Calculations with PBE+U in VASP 6.6.1 gave the maximum atomic spin moment, formation energy and volume per atom of 19 crystals of space group C2 that contain oxygen, which are listed in the table. Unlike the other columns, the mean atomic mass came from the formula rather than from the calculations.

| crystal | max. spin moment of an atom (μB) | formation energy (eV/atom) | mean atomic mass (u) | volume per atom (Å³) |
|---|---|---|---|---|
| Ca8MnSi2O14 | 3.04 | -3.23 | 26.23 | 12.8 |
| Ca3Ta2FeO9 | 3.73 | -3.20 | 45.46 | 12.5 |
| SrAlFeO4 | 4.15 | -2.79 | 33.49 | 14.9 |
| Ba3Fe2Ge4O14 | 4.28 | -2.43 | 45.14 | 14.8 |
| LaCo3B4O12 | 3.15 | -2.36 | 27.55 | 10.3 |
| Cr3AlFe2O8 | 3.71 | -2.36 | 30.19 | 10.8 |
| SrYFe4O7 | 3.94 | -2.22 | 39.38 | 13.9 |
| Na2Li4V2O7 | 1.01 | -2.21 | 19.17 | 10.0 |
| Li6TiFe5O12 | 4.27 | -2.14 | 23.36 | 9.8 |
| Sr3Ni2Sn4O14 | 2.09 | -2.09 | 46.92 | 15.0 |
| Mn4CrSbO8 | 4.59 | -2.08 | 37.25 | 12.5 |
| Li5Mn2CoO8 | 3.09 | -2.06 | 20.72 | 8.4 |
| V2CoCuO7 | 2.69 | -1.91 | 30.58 | 13.9 |
| V2NiCuO7 | 1.79 | -1.89 | 30.56 | 14.0 |
| NaFeAs2O7 | 4.35 | -1.80 | 30.97 | 12.8 |
| Li2MnNi2O6 | 3.15 | -1.61 | 25.65 | 9.6 |
| Co2SO5 | 2.73 | -1.61 | 28.74 | 12.9 |
| CdFeTe3O8 | 3.75 | -1.55 | 52.23 | 17.1 |
| FeAg5Ge2O8 | 4.23 | -1.13 | 54.28 | 15.2 |

Crystals with a higher mean atomic mass mostly had a larger volume per atom as well. An exception appeared between Ca3Ta2FeO9 and V2NiCuO7. The mean atomic mass was 45.46 u for Ca3Ta2FeO9 and 30.56 u for V2NiCuO7, but the volume per atom was 12.5 Å³ and 14.0 Å³, so the volume per atom of Ca3Ta2FeO9 was smaller. CdFeTe3O8 had the largest volume per atom, at 17.1 Å³, and Li5Mn2CoO8 the smallest, at 8.4 Å³. The 4 crystals that contain lithium had a mean volume per atom of 9.4 Å³. The others had a mean of 13.6 Å³.

Whether every crystal listed here can be synthesised was not established by the calculations. Some are known only as hypothetical structures.